**Results of a calculation of elastic constant C44, mean nearest-neighbour distance and bulk modulus for crystals of four elements**

We calculated the elastic constant C44, mean nearest-neighbour distance and bulk modulus of 19 crystals of four elements with PET-OMAD-S as implemented in UPET, and the table that follows reports the values obtained. The mean atomic mass listed for each crystal follows from its formula alone and does not come from the calculations.

| crystal | structure | C44 (GPa) | mean atomic mass (u) | mean nearest-neighbour distance (Å) | bulk modulus (GPa) |
|---|---|---|---|---|---|
| Cs2AgBiI6 | P4/mmm | 6 | 134 | 3.1799 | 18.5 |
| Li2AgAuSn2 | P-6m2 | 9 | 93 | 2.7974 | 62.9 |
| Ba2Ag2CS | P-6m2 | 23 | 89 | 2.6798 | 54.0 |
| ZnPtTeSe | P4/mmm | 19 | 117 | 2.6784 | 99.8 |
| YScAl2As4 | R-3m | 48 | 61 | 2.6693 | 85.7 |
| BeHg4Te4Se | R3m | 12 | 140 | 2.6509 | 44.5 |
| Hf4TiTa5Si6 | P3 | 58 | 115 | 2.6216 | 166.2 |
| Be2Cd2HgTe5 | R3m | 16 | 108 | 2.6082 | 45.4 |
| AlInBiAs | R3m | 18 | 106 | 2.5776 | 46.7 |
| Sc2Cd2P2C | P-6m2 | 41 | 56 | 2.3843 | 92.4 |
| InCuSn2P4 | I-4 | 42 | 67 | 2.3668 | 71.5 |
| YSc2Ga2N5 | R3m | 71 | 39 | 2.2071 | 194.1 |
| Hf2Ti2C3N | R-3m | 193 | 63 | 2.2056 | 238.6 |
| TiNb2Mo3N6 | P3m1 | 231 | 50 | 2.1595 | 321.8 |
| TiTa2MoC2 | P3m1 | 54 | 88 | 2.1403 | 216.2 |
| Ga2InSbN2 | P3m1 | 1 | 67 | 2.1265 | 83.2 |
| GaAg2BS4 | I-4 | 21 | 53 | 2.1210 | 82.2 |
| Ta3NbV2N6 | P321 | 189 | 68 | 2.0516 | 293.7 |
| ScAl4GaN6 | P3m1 | 71 | 26 | 1.9144 | 181.8 |

The bulk modulus spans a range from 18.5 GPa for Cs2AgBiI6 up to 321.8 GPa for TiNb2Mo3N6. A general tendency emerges from the data, in that a higher elastic constant C44 is usually found in crystals with a higher bulk modulus. One pair that departs from this trend is Ga2InSbN2 and AlInBiAs. Although the bulk modulus of Ga2InSbN2 is higher (83.2 GPa compared with 46.7 GPa), its elastic constant C44 of 1 GPa is lower than the 18 GPa found for AlInBiAs. The same kind of deviation also occurs for ZnPtTeSe relative to InCuSn2P4, where a higher bulk modulus (99.8 GPa versus 71.5 GPa) is accompanied by an elastic constant C44 that is lower (19 GPa versus 42 GPa). Averaged over the 4 crystals that contain titanium, the bulk modulus comes to 235.7 GPa, compared with 97.1 GPa for the others.